Crystals of three elements: Debye temperature, mean nearest-neighbour distance, bulk modulus and elastic constant C44

This table records the Debye temperature, mean nearest-neighbour distance, bulk modulus and elastic constant C44 calculated for 7 crystals of three elements. MACE was used with MACE-MPA-0 throughout.

| crystal | elastic Debye temperature (K) | mean nearest-neighbour distance (Å) | bulk modulus (GPa) | C44 (GPa) |
|---|---|---|---|---|
| Ca2Cr2O5 (P4/mmm) | 508 | 2.088 | 130 | 36 |
| YGaO3 (R32) | 470 | 2.090 | 158 | 54 |
| Zr2GeO6 (P-3m1) | 533 | 2.112 | 218 | 160 |
| KTe2O6 (Fd-3m) | 433 | 2.132 | 97 | 50 |
| TiIr2W (P4/mmm) | 325 | 2.738 | 254 | 70 |
| TiTaW2 (P4mm) | 291 | 2.762 | 187 | 60 |
| In2CdTe4 (I-4) | 152 | 2.848 | 25 | 19 |

The elastic constant C44 ranged from 19 GPa for In2CdTe4 to 160 GPa for Zr2GeO6. Where the elastic constant C44 was higher, the bulk modulus was usually higher too. Zr2GeO6 and TiIr2W went against this. With an elastic constant C44 of 160 GPa, Zr2GeO6 exceeded TiIr2W, at 70 GPa, yet the bulk modulus of Zr2GeO6 was 218 GPa and thus lower than the 254 GPa of TiIr2W.